The table summarizes the surface energy and mean nearest-neighbour distance computed for 12 films that contain cadmium, using the Stillinger-Weber method as implemented in LAMMPS 22 Jul 2025.

```
crystal,crystal structure,film,surface energy (J/m²),mean nearest-neighbour distance (Å)
CdTe(110),zinc blende,14.0 Å,0.6,2.817
Cd5HgTe3Se3(010),Cm,6.7 Å,0.7,2.667
Cd3Hg2Se5(100),I-4m2,8.7 Å,0.7,2.623
CdSe(110),zinc blende,10.8 Å,0.8,2.619
CdHgSeS(11-20),R3m,8.6 Å,0.7,2.559
Cd2SeS(11-20),P3m1,8.4 Å,0.8,2.549
ZnCdTeSe(11-20),R3m,15.3 Å,0.7,2.547
Cd3SeS2(110),Cmc2_1,12.6 Å,0.9,2.544
CdHgS2(100),Pmn2_1,8.5 Å,0.8,2.529
CdS(11-20),wurtzite,8.3 Å,0.9,2.526
ZnCdSe2(11-20),R3m,16.8 Å,0.8,2.494
Zn2CdSeS2(11-20),P3m1,7.9 Å,0.9,2.398
```

The mean nearest-neighbour distances range from 2.398 Å for Zn2CdSeS2(11-20) to 2.817 Å for CdTe(110). Crystals with a larger mean nearest-neighbour distance tend to show a lower surface energy. This tendency is not followed by CdSe(110) and ZnCdTeSe(11-20). Although the mean nearest-neighbour distance of CdSe(110) is larger (2.619 Å against 2.547 Å), its surface energy of 0.8 J/m² is higher than the 0.7 J/m² of ZnCdTeSe(11-20). A close match in mean nearest-neighbour distance between CdHgSeS(11-20) (2.559 Å) and Cd3SeS2(110) (2.544 Å) is not reflected in the surface energy, which amounts to 0.7 J/m² and 0.9 J/m², respectively.